Using PET-OMat-S+D3(BJ) in UPET, we calculated the density and volume per atom of 14 crystals of three elements, and the results are listed below. For mean atomic mass, the formula is all that is needed, so this column is not a calculated property.

| crystal | mean atomic mass (u) | density (g/cm³) | volume per atom (Å³) |
|---|---|---|---|
| Cd4Te3Se (Cm) | 113.9 | 5.708 | 33.146 |
| Hg4Te3S (P-43m) | 152.2 | 7.717 | 32.740 |
| BiSbTe2 (P3m1) | 146.5 | 7.461 | 32.601 |
| Bi5SbSe6 (P3m1) | 136.7 | 7.888 | 28.780 |
| Sr4SeS3 (Pm-3m) | 65.7 | 3.942 | 27.679 |
| Rb2PtS2 (Immm) | 86.0 | 5.541 | 25.779 |
| RbLiSe (P4/nmm) | 57.1 | 3.727 | 25.453 |
| ZnCd5S6 (P31m) | 68.3 | 4.696 | 24.158 |
| NbRuBi (half-Heusler) | 134.3 | 10.909 | 20.445 |
| WSeS (Cm) | 98.3 | 8.675 | 18.815 |
| W4Se3S5 (P1) | 94.4 | 8.462 | 18.520 |
| NiPS3 (C2/m) | 37.2 | 3.470 | 17.789 |
| ZrTiO4 (P2_1/c) | 33.8 | 4.826 | 11.647 |
| MgSiN2 (R-3m) | 20.1 | 3.999 | 8.346 |

Crystals with a larger volume per atom tend to have a higher mean atomic mass as well, though there are exceptions. Counterexample: Sr4SeS3, volume per atom 27.679 Å³, mean atomic mass 65.7 u, against NbRuBi, volume per atom 20.445 Å³, mean atomic mass 134.3 u. The volume per atom is larger for Sr4SeS3, the mean atomic mass lower. Of all entries, Cd4Te3Se has the largest volume per atom at 33.146 Å³, and MgSiN2 has the smallest volume per atom at 8.346 Å³. The 3 crystals that contain tellurium have a mean volume per atom of 32.829 Å³. The rest average 20.674 Å³.